Calculated density and mean nearest-neighbour distance for crystals of space group P3m1

The 15 crystals of space group P3m1 in this table are compared by density and mean nearest-neighbour distance. The calculations used MACE-MPA-0 and were run in MACE. Unlike the calculated properties, the mean atomic mass requires nothing beyond the formula.

```
crystal      density (g/cm³)  mean nearest-neighbour distance (Å)  mean atomic mass (u)
Ta4NbMoC2N4            12.55                               2.2149                 82.73
Co3Ru2W                12.03                               2.5426                 93.80
Co6Ni5Rh                9.17                               2.4732                 62.50
HfTiCrN3                9.07                               2.1153                 53.40
BaTi3Pb2O9              7.08                               2.0230                 55.95
Ga2In2AsN3              6.09                               2.0896                 60.75
Ga2SbN                  6.03                               2.3025                 68.80
LaY3O6                  5.73                               2.3269                 50.16
AlCuTe2                 5.10                               2.5922                 86.43
MgCd3Te4                4.98                               2.8585                108.99
GaIn3As2P2              4.86                               2.5609                 78.25
CaGaSnH                 4.69                               2.1579                 57.38
Si2Sn                   3.85                               2.4894                 58.29
VAlC2                   3.82                               1.9336                 25.49
Al2AsN                  3.71                               2.0514                 35.72
```

Crystals with a larger mean nearest-neighbour distance tend to have a higher mean atomic mass. The tendency does not hold for LaY3O6 and Ga2In2AsN3. The mean nearest-neighbour distance of LaY3O6, 2.3269 Å, is larger than that of Ga2In2AsN3, 2.0896 Å, but its mean atomic mass, 50.16 u, is lower than the 60.75 u of Ga2In2AsN3. The tendency is also broken by Si2Sn and Ta4NbMoC2N4. Although the mean nearest-neighbour distance of Si2Sn is larger, at 2.4894 Å against 2.2149 Å, its mean atomic mass of 58.29 u is lower than the 82.73 u of Ta4NbMoC2N4. Of the crystals listed, MgCd3Te4 has the largest mean nearest-neighbour distance, 2.8585 Å, and VAlC2 has the smallest, 1.9336 Å.